### Crystals that contain bismuth compared by band gaps

Listed below are 9 crystals that contain bismuth together with their band gaps, as calculated in VASP 6.6.1 at the LDA level. Before these calculations, the structures were relaxed using r2SCAN+D3(BJ), which is not the method used for the values here. The column of mean atomic masses needs no calculation, since it comes straight from the formula.

| crystal | structure | band gap (eV) | mean atomic mass (u) |
|---|---|---|---|
| BiSI | Pnma | 1.6 | 123 |
| AgBiP2Se6 | R-3 | 1.2 | 85 |
| Bi4TeSe5 | Cm | 0.2 | 136 |
| Bi2TeSe2 | C2/m | 0.2 | 141 |
| Bi2Se3 | Pnma | 0.9 | 131 |
| Bi2Se3 | R-3m | 0.2 | 131 |
| BiIO | Pnma | 1.9 | 117 |
| Bi2S3 | Pnnm | 0.5 | 103 |
| Bi2SeO5 | Aem2 | 2.9 | 72 |

The band gap and the mean atomic mass tend to move in opposite directions: a larger band gap mostly goes with a lower mean atomic mass. The trend does not hold for BiSI and Bi2S3. Although the band gap of BiSI is larger (1.6 eV against 0.5 eV), its mean atomic mass of 123 u is higher than the 103 u of Bi2S3.